So what we're looking at is band gap and ionisation energy for 14 films that contain oxygen, all calculated with RPBE in VASP. The structures weren't relaxed again. They had been relaxed with PBE before.

<table>
<tr><th>crystal</th><th>crystal structure</th><th>film</th><th>band gap (eV)</th><th>ionisation energy (eV)</th></tr>
<tr><td>SiGeO4(100)</td><td>C2</td><td>4.2 Å</td><td>4.189</td><td>8.0</td></tr>
<tr><td>SiO2(110)</td><td>rutile</td><td>12.0 Å</td><td>3.825</td><td>7.9</td></tr>
<tr><td>TiO2(010)</td><td>Pnma</td><td>3.8 Å</td><td>3.604</td><td>7.7</td></tr>
<tr><td>BiAsO4(001)</td><td>I4_1/a</td><td>11.9 Å</td><td>2.454</td><td>7.2</td></tr>
<tr><td>ZrHfO4(010)</td><td>Pc</td><td>10.6 Å</td><td>4.060</td><td>6.9</td></tr>
<tr><td>Al2O3(100)</td><td>C2/m</td><td>17.4 Å</td><td>4.267</td><td>6.7</td></tr>
<tr><td>SnO2(100)</td><td>P4_2/nmc</td><td>14.4 Å</td><td>0.386</td><td>6.5</td></tr>
<tr><td>AlInO3(11-20)</td><td>R3c</td><td>10.4 Å</td><td>1.825</td><td>6.5</td></tr>
<tr><td>HfO2(100)</td><td>P4_2/nmc</td><td>3.6 Å</td><td>3.900</td><td>6.0</td></tr>
<tr><td>HfTiO4(001)</td><td>P2/c</td><td>10.3 Å</td><td>2.248</td><td>5.9</td></tr>
<tr><td>ZnO(110)</td><td>zinc blende</td><td>9.8 Å</td><td>1.203</td><td>5.8</td></tr>
<tr><td>HfSiO4(110)</td><td>F-43m</td><td>11.7 Å</td><td>0.711</td><td>5.4</td></tr>
<tr><td>InCu3O2(0001)</td><td>R-3m</td><td>13.1 Å</td><td>0.454</td><td>4.2</td></tr>
<tr><td>LaCuSO(100)</td><td>P4/nmm</td><td>4.0 Å</td><td>1.379</td><td>4.1</td></tr>
</table>

For ionisation energy, the two ends are SiGeO4(100) at 8.0 eV and LaCuSO(100) at 4.1 eV. There's a tendency here. Where the ionisation energy is higher, the band gap is usually larger as well. Not every crystal fits, though. SiO2(110) has an ionisation energy of 7.9 eV against 6.7 eV for Al2O3(100), but its band gap, at 3.825 eV, is smaller than the 4.267 eV of Al2O3(100).